Each row is one of 15 films with (010) faces that contain oxygen, with its ionisation energy, electron affinity and minimum direct gap as calculated with PBE in CP2K 2026.2. These calculations start from structures relaxed earlier with another method, namely r2SCAN.

| crystal | crystal structure | film | ionisation energy (eV) | electron affinity (eV) | minimum direct gap (eV) |
|---|---|---|---|---|---|
| TiGeO4(010) | Cmmm | 9.8 Å | 7.4 | 6.60 | 0.76 |
| Au2O3(010) | Fdd2 | 9.6 Å | 6.6 | 6.31 | 0.31 |
| NaHO(010) | P2_1/m | 6.7 Å | 4.0 | 1.38 | 2.78 |
| NbAlO4(010) | Pbcn | 16.9 Å | 6.8 | 4.13 | 2.71 |
| Ta2O5(010) | Cmmm | 6.5 Å | 5.6 | 3.66 | 3.06 |
| ZrHfO4(010) | Pmmn | 3.5 Å | 6.3 | 2.59 | 3.75 |
| Li3Al2GaO6(010) | C2/m | 8.5 Å | 6.1 | 2.64 | 3.44 |
| YNbO4(010) | Imm2 | 13.2 Å | 6.6 | 2.84 | 3.76 |
| ZrGeO4(010) | Cmmm | 6.7 Å | 7.5 | 5.76 | 1.76 |
| Y2O3(010) | Pccn | 12.1 Å | 4.2 | 1.81 | 2.56 |
| La3LuO6(010) | Cm | 3.8 Å | 4.1 | 1.35 | 2.90 |
| LaLuO3(010) | P2_1/m | 5.6 Å | 3.7 | 1.33 | 2.55 |
| ZrO2(010) | P2_1/c | 10.4 Å | 3.6 | 1.53 | 2.08 |
| NbVO5(010) | Cm | 9.2 Å | 6.8 | 5.13 | 1.83 |
| PbSO3(010) | P2_1/m | 8.0 Å | 5.9 | 3.33 | 2.65 |

If we look down the ionisation energy column, ZrGeO4(010) has the highest ionisation energy, 7.5 eV, while ZrO2(010) has the lowest ionisation energy, 3.6 eV. Broadly, crystals with a higher ionisation energy also have a larger electron affinity, though not every pair follows this.

Not every pair fits. With 6.3 eV, ZrHfO4(010) has a higher ionisation energy than Ta2O5(010) (5.6 eV), and still its electron affinity of 2.59 eV is smaller than that of Ta2O5(010), 3.66 eV. On average, the 3 crystals that contain niobium come to an ionisation energy of 6.7 eV, while the remaining crystals average 5.4 eV.